In this example we computed the mean nearest-neighbour distance and Debye temperature of 8 crystals of 5 elements. Every calculation used PBEsol and was run in the unnamed plane-wave code.

```json
[
  {"crystal": "Cs2Ag4IBrCl4", "structure": "Pm", "mean nearest-neighbour distance (Å)": 2.74, "elastic Debye temperature (K)": 98.77},
  {"crystal": "Mg2GeSnAs2P2", "structure": "C2", "mean nearest-neighbour distance (Å)": 2.44, "elastic Debye temperature (K)": 295.70},
  {"crystal": "Zn2AlAgS3O", "structure": "Cm", "mean nearest-neighbour distance (Å)": 2.10, "elastic Debye temperature (K)": 317.73},
  {"crystal": "Y4Cu4Se3SO4", "structure": "I4mm", "mean nearest-neighbour distance (Å)": 2.31, "elastic Debye temperature (K)": 344.15},
  {"crystal": "Zr3Mn3Ir3Si2Ge", "structure": "Imm2", "mean nearest-neighbour distance (Å)": 2.62, "elastic Debye temperature (K)": 376.45},
  {"crystal": "Mg3SiGe2P3N3", "structure": "P31m", "mean nearest-neighbour distance (Å)": 1.98, "elastic Debye temperature (K)": 468.96},
  {"crystal": "TiZn3NiSiO8", "structure": "R3m", "mean nearest-neighbour distance (Å)": 1.83, "elastic Debye temperature (K)": 532.02},
  {"crystal": "BaCaAlRuO6", "structure": "F-43m", "mean nearest-neighbour distance (Å)": 2.08, "elastic Debye temperature (K)": 612.21}
]
```

Of all the crystals, Cs2Ag4IBrCl4 had the largest mean nearest-neighbour distance (2.74 Å), while TiZn3NiSiO8 had the smallest (1.83 Å). Next we compared the Debye temperature with the mean nearest-neighbour distance. Crystals with a higher Debye temperature mostly had a smaller mean nearest-neighbour distance, though not in every case. The trend did not hold for every pair. Zr3Mn3Ir3Si2Ge had the higher Debye temperature (376.45 K against 317.73 K), yet its mean nearest-neighbour distance (2.62 Å) was larger than that of Zn2AlAgS3O (2.10 Å).